## Point defects in crystals that contain hafnium and their calculated maximum atomic spin moment and maximum gap near the Fermi level

We computed the maximum atomic spin moment and maximum gap near the Fermi level of 13 point defects in crystals that contain hafnium with PBE in VASP 6.6.1. The values are listed below. All structures were taken from an earlier relaxation with PBEsol.

```
crystal,crystal structure,defect,max. spin moment of an atom (μB),max. gap near the Fermi level (eV)
Hf2GeO6,C222,"In-doped, cell of 36 atoms",0.14,4.138
ZrHf2Si3N8,P1,"N vacancy (site 8 of 8), cell of 27 atoms",0.18,1.095
HfSi2SnO8,I-4m2,"B-doped, cell of 36 atoms",0.18,2.534
Hf3TiO8,P-43m,"Ta-doped, cell of 48 atoms",0.30,3.482
ZrHf2TiO8,P-42m,"Ta-doped, cell of 48 atoms",0.41,3.243
HfTi3O8,Cmmm,"Ti vacancy (site 1 of 2), cell of 23 atoms",0.44,2.136
ZrHf3O8,Pmm2,"Hf vacancy (site 2 of 2), cell of 23 atoms",0.44,4.010
Ba3Hf2SnO9,P-3m1,"N-doped, cell of 30 atoms",0.50,3.009
ZrHfGe2O8,I-4,"N-doped, cell of 24 atoms",0.52,2.612
HfO2,rutile,25% N,0.52,1.983
HfTiO4,P2_1,"Hf vacancy, cell of 23 atoms",0.69,2.094
ZrHfSi2O8,I-4m2,"Si vacancy (site 1 of 2), cell of 35 atoms",0.71,3.816
ZrHfTiGeO8,I-4,"Nb-doped, cell of 48 atoms",0.81,2.884
```

The maximum atomic spin moment ranges from 0.14 μB for In-doped Hf2GeO6 to 0.81 μB for Nb-doped ZrHfTiGeO8. For these crystals, the maximum gap near the Fermi level and the maximum atomic spin moment appear to vary independently of each other.